## Results for point defects in crystals that contain antimony: defect formation energy, outward shift of the neighbours and maximum shift of a host atom

For 9 point defects in crystals that contain antimony, the defect formation energy, outward shift of the neighbours and maximum shift of a host atom were calculated with SevenNet-0+D3(BJ) using SevenNet. The results are collected in the following table.

| crystal | crystal structure | defect | defect formation energy (eV) | mean outward shift of neighbours (Å) | max. shift of a host atom (Å) |
|---|---|---|---|---|---|
| GaSb | zinc blende | Sb vacancy, cell of 31 atoms | 1.7 | −0.6 | 0.6 |
| AlGaSbAs | R3m | Ga vacancy, cell of 27 atoms | 0.9 | −0.3 | 0.4 |
| SbOF | Pnma | F vacancy, cell of 23 atoms | 3.9 | −0.3 | 0.3 |
| Bi2Sb2Se3S3 | R3m | Se-on-Bi antisite (next to 3 S and 3 Se), cell of 30 atoms | 1.3 | −0.1 | 0.3 |
| Sb2TeSeS | R3m | Te-on-S antisite, cell of 35 atoms | 0.4 | 0.2 | 0.2 |
| BiSbSe3 | R3m | Se vacancy (next to 3 Sb), cell of 34 atoms | 1.2 | 0.1 | 0.2 |
| BiSb3Te4Se2 | R3m | Bi-on-Se antisite (6-fold site), cell of 30 atoms | 0.9 | 0.1 | 0.1 |
| BiSbTe2Se | R3m | Sb-on-Se antisite (6-fold site), cell of 30 atoms | 0.9 | 0.1 | 0.1 |
| BiSb3Te5Se | R3m | Bi-on-Sb antisite (site 3 of 3), cell of 30 atoms | −0.3 | 0.0 | 0.1 |

In general, the outward shift of the neighbours is smaller where the maximum shift of a host atom is larger, with some exceptions. Not every pair follows the trend, however. The Te-on-S antisite in Sb2TeSeS has a larger maximum shift of a host atom than the Bi-on-Sb antisite in BiSb3Te5Se, with 0.2 Å compared with 0.1 Å, but its outward shift of the neighbours of 0.2 Å is larger than the 0.0 Å of the Bi-on-Sb antisite in BiSb3Te5Se. For the 6 crystals that contain selenium, the outward shift of the neighbours averages 0.1 Å. The corresponding figure for the other crystals is −0.4 Å.

Energies are reported for neutral defects, taking the pure elements as the reservoirs for exchanged atoms.